## Table of shear modulus and density for crystals of four elements

The table below lists the shear modulus and density of 12 crystals of four elements, all calculated with SevenNet-0 in SevenNet.

\begin{tabular}{lrrr}
\hline
crystal & structure & shear modulus (GPa) & density (g/cm³) \\
\hline
AlGa2P3O12 & C2 & 28.4 & 3.041 \\
Rb3NaMg4F12 & Im-3m & 37.8 & 3.677 \\
Al3InSbAs3 & Ima2 & 22.9 & 4.250 \\
Cs4SnPb3F12 & Im-3m & 15.7 & 5.363 \\
CoAg2GeSe4 & Pmn2\_1 & 11.2 & 5.578 \\
NaBiSeS & Pmn2\_1 & 12.3 & 5.623 \\
Li2NbOsO6 & R-3 & 62.1 & 6.043 \\
La2YAlO6 & C2/m & 46.5 & 6.063 \\
La2Ti3AuSi4 & P-4m2 & 35.0 & 6.132 \\
TaNbVN3 & P-6 & 55.3 & 9.258 \\
Ni2RhIrMo12 & Fm-3 & 72.6 & 10.609 \\
HfTa2Nb3N6 & Cm & 112.6 & 11.294 \\
\hline
\end{tabular}

In general, the shear modulus is higher where the density is higher, with some exceptions. The comparison of CoAg2GeSe4 with AlGa2P3O12 runs against this pattern. Although CoAg2GeSe4 has a higher density (5.578 g/cm³ versus 3.041 g/cm³), its shear modulus of 11.2 GPa is lower than that of AlGa2P3O12 (28.4 GPa). The mean shear modulus is 76.7 GPa among the 3 crystals that contain niobium and 31.4 GPa among those that do not.